Below are density and volume per atom of 12 crystals of space group I-4m2. They come from SevenNet-0 calculations run in SevenNet 0.13.0. Calculations of this kind do not show whether all of these crystals can be made. Some exist only on paper.

| crystal | density (g/cm³) | volume per atom (Å³) |
|---|---|---|
| Sc3Ti2N3O4 | 4.06 | 11.5 |
| LuAgSO | 7.90 | 17.4 |
| BaCuRuAs2 | 6.94 | 21.6 |
| HfNiPtSi2 | 10.88 | 14.9 |
| GaGe | 6.18 | 19.1 |
| ZrHfC2O8 | 6.01 | 9.7 |
| Li2PdPbO4 | 7.10 | 11.4 |
| ZrSi4Ge5 | 4.08 | 23.1 |
| LaGdAs2O8 | 5.39 | 14.7 |
| ScTaSi2O8 | 5.33 | 10.7 |
| RbFeNiAs2 | 5.53 | 21.0 |
| SnSiO4 | 5.03 | 11.6 |

The density ranges from 4.06 g/cm³ for Sc3Ti2N3O4 to 10.88 g/cm³ for HfNiPtSi2. The volume per atom and the density show no clear relation in this table. We obtain density from two quantities. One is the mean atomic mass in u. The other is the volume per atom in Å³. Their ratio, times 1.6605, gives the density in g/cm³. The volume per atom hardly separates HfNiPtSi2 (14.9 Å³) from LaGdAs2O8 (14.7 Å³). The density does, at 10.88 g/cm³ and 5.39 g/cm³.